Using the unnamed code and r2SCAN+D3(BJ)-ATM, the defect formation energy and gap between filled and empty levels were calculated for 13 oxygen vacancies in crystals that contain oxygen. The results are tabulated below.

```
crystal,crystal structure,defect,defect formation energy (eV),gap between filled and empty levels (eV)
LiRuBi2O6,P2_1/c,"O vacancy (4-fold site), cell of 39 atoms",3.2,0.000
GeO2,P3_221,"O vacancy, cell of 26 atoms",3.4,4.179
InHO2,Pmn2_1,"O vacancy (site 2 of 2), cell of 31 atoms",4.5,2.052
Ba3Ti2SnO9,Cmm2,"O vacancy (next to 1 Sn and 1 Ti), cell of 29 atoms",4.6,1.881
AlGa2InO6,R3,"O vacancy (site 1 of 2), cell of 39 atoms",4.6,2.635
GeSn3O8,C2/m,"O vacancy (site 1 of 3), cell of 35 atoms",4.7,1.643
Sc2GaInO6,Cm,"O vacancy (next to 2 Ga), cell of 29 atoms",5.4,2.985
Na3ClO,Pm-3m,"O vacancy, cell of 39 atoms",5.6,1.524
Al2O3,R3m,"O vacancy (site 1 of 3), cell of 34 atoms",6.2,3.965
ThSO,P4/nmm,"O vacancy, cell of 23 atoms",6.4,0.521
Ca2VO3,C2/m,"O vacancy (next to 3 Ca and 3 V), cell of 47 atoms",6.5,1.441
ScZnAlO4,R3m,"O vacancy (next to 1 Al and 3 Sc), −3% biaxial strain in the (0001) plane, cell of 27 atoms",7.3,1.083
ScAl3O6,R3,"O vacancy (site 2 of 2), cell of 39 atoms",7.3,2.329
```

The gaps between filled and empty levels range from 0.000 eV for the O vacancy in LiRuBi2O6 to 4.179 eV for the O vacancy in GeO2. Within this table, knowing the defect formation energy of a crystal gives little indication of its gap between filled and empty levels.

Only neutral defects are treated, and the energies assume that atoms are exchanged with the pure elements.